Crystals of space group Amm2: band gaps

The following table holds calculated values. It gives the band gaps for 7 crystals of space group Amm2. The calculations used LAK in VASP. The crystal structures had been relaxed beforehand with a different method, rev-vdW-DF2. The column for mean atomic mass needs no calculation. It is taken from the chemical formula.

\begin{tabular}{lrr}
\hline
crystal & band gap (eV) & mean atomic mass (u) \\
\hline
WMoO6 & 0.559 & 47 \\
Al3B3PN5 & 0.000 & 18 \\
HgSbI2N & 1.599 & 118 \\
Al3B3SbN5 & 0.000 & 25 \\
Al3B3AsN5 & 0.000 & 22 \\
HgPI2N & 1.347 & 100 \\
HgAsI2N & 1.407 & 109 \\
\hline
\end{tabular}

The table shows a tendency. The mean atomic mass mostly grows with the band gap. Consider the 3 crystals that contain iodine. Their band gap has a mean of 1.451 eV. The other crystals have a mean band gap of 0.140 eV.